## Point defects in crystals that contain oxygen, distance to the site's neighbours and maximum atomic spin moment

I ran PBEsol calculations in VASP on 20 point defects in crystals that contain oxygen to get their distance to the site's neighbours and maximum atomic spin moment. The table gives the results.

| crystal | crystal structure | defect | mean distance to neighbours (Å) | max. spin moment of an atom (μB) |
|---|---|---|---|---|
| Fe3PO7 | R3m | Cl-doped, cell of 33 atoms | 2.053 | 4.009 |
| CrO2 | rutile | 25% Fe | 1.872 | 1.888 |
| Sr2NiWO6 | I4/m | Zn-doped, cell of 40 atoms | 2.060 | 1.568 |
| Ni2SiO4 | spinel | 12.5% Ga | 1.871 | 1.545 |
| LiVO2 | P4/mmm | Mg-doped, cell of 32 atoms | 2.020 | 1.421 |
| TiHClO | Pmm2 | 12.5% Te | 2.503 | 0.945 |
| VPbO3 | P4mm | 4.17% N | 1.648 | 0.944 |
| LiTaO3 | R3c | Pd-doped, cell of 40 atoms | 2.319 | 0.713 |
| SiO2 | C2 | N-doped, cell of 36 atoms | 1.678 | 0.534 |
| Al2O3 | C2/m | 5.56% N | 1.850 | 0.528 |
| TiSi2O6 | C222 | 16.7% N | 1.683 | 0.518 |
| Li3PO4 | Pmn2_1 | N-doped, cell of 32 atoms | 1.622 | 0.517 |
| HfO2 | P2_12_12 | 12.5% N | 2.166 | 0.513 |
| Li8HfO6 | R-3 | 8.33% N | 2.105 | 0.500 |
| RbTaO3 | C2/m | 8.33% N | 2.019 | 0.474 |
| TiSiO4 | F-43m | Nb-doped, cell of 24 atoms | 1.869 | 0.441 |
| HfTi3O8 | P2/m | 12.5% Cl | 2.474 | 0.361 |
| Mg3ZnO4 | Pmm2 | N-doped, cell of 32 atoms | 2.058 | 0.329 |
| Al2GaInO6 | Cm | P-doped, cell of 30 atoms | 2.322 | 0.278 |
| HfTiO4 | I4_1md | Nb-doped, cell of 36 atoms | 1.995 | 0.223 |

- Cl-doped Fe3PO7 has the largest maximum atomic spin moment in the table, 4.009 μB, and Nb-doped HfTiO4 the smallest, 0.223 μB.
- Knowing the distance to the site's neighbours of a crystal in this table tells me little about its maximum atomic spin moment.
- A similar distance to the site's neighbours does not mean a similar maximum atomic spin moment here: Cl-doped Fe3PO7 has 2.053 Å and 4.009 μB, RbTaO3 with 8.33% N has 2.019 Å and 0.474 μB.